Volume per atom, effective electron mass and band gap of crystals of space group P2_1/m that contain oxygen: calculated values

This exercise uses calculated data for 8 crystals of space group P2_1/m that contain oxygen. The table gives volume per atom, effective electron mass and band gap, obtained with PBEsol in GPAW 26.7.0.

```
crystal	volume per atom (Å³)	electron mass (mₑ)	band gap (eV)
LaLuO3	14.212	1.35	3.9
Ag2CO3	12.333	0.79	0.4
CaTeO3	15.161	0.99	2.8
TaVO5	12.886	2.63	1.5
GeSnO4	12.147	0.23	1.3
Na3MnAsCO7	12.565	0.52	1.0
RbHO	16.433	0.42	3.2
PbSO3	14.463	0.69	3.2
```

Of all the crystals, RbHO has the largest volume per atom, with 16.433 Å³. At the other end stands GeSnO4, with 12.147 Å³. A tendency appears when we sort by the volume per atom. As the volume per atom becomes larger, the band gap mostly becomes larger. CaTeO3 and LaLuO3 run against this tendency. Although CaTeO3 has the larger volume per atom (15.161 Å³, compared with 14.212 Å³ for LaLuO3), its band gap of 2.8 eV is smaller than the 3.9 eV of LaLuO3. We note that PBEsol usually underestimates band gaps compared with measurement.